SevenNet was used with SevenNet-l3i5 to calculate lattice parameter c and mean nearest-neighbour distance. The calculations cover 11 crystals of space group R3c that contain oxygen. The table below gives the results. Unlike the other values, the mean atomic mass requires no calculation. The formula determines it.

| crystal | c (Å) | mean nearest-neighbour distance (Å) | mean atomic mass (u) |
|---|---|---|---|
| HfCdO3 | 14.4757 | 2.104 | 67.8 |
| BiFeO3 | 14.1180 | 2.062 | 62.6 |
| NiSnO3 | 14.2121 | 2.055 | 45.1 |
| ZrZnO3 | 14.5758 | 2.027 | 40.9 |
| ZrNiO3 | 14.4941 | 2.068 | 39.6 |
| ZnGeO3 | 13.2938 | 1.920 | 37.2 |
| YScO3 | 14.5681 | 2.114 | 36.4 |
| TiZnO3 | 13.9185 | 1.906 | 32.2 |
| VCrO3 | 13.9567 | 2.013 | 30.2 |
| AlGaO3 | 13.3403 | 1.901 | 28.9 |
| ScAlO3 | 13.3538 | 1.931 | 24.0 |

Of all crystals in the table, ZrZnO3 has the largest lattice parameter c, with 14.5758 Å. ZnGeO3 has the smallest, with 13.2938 Å. As a rule, the lattice parameter c is larger in crystals whose mean nearest-neighbour distance is larger. Compare HfCdO3 with ZrZnO3. The mean nearest-neighbour distance is 2.104 Å for HfCdO3 and 2.027 Å for ZrZnO3, so it is larger for HfCdO3. The lattice parameter c is 14.4757 Å for HfCdO3 and 14.5758 Å for ZrZnO3, which is smaller for HfCdO3.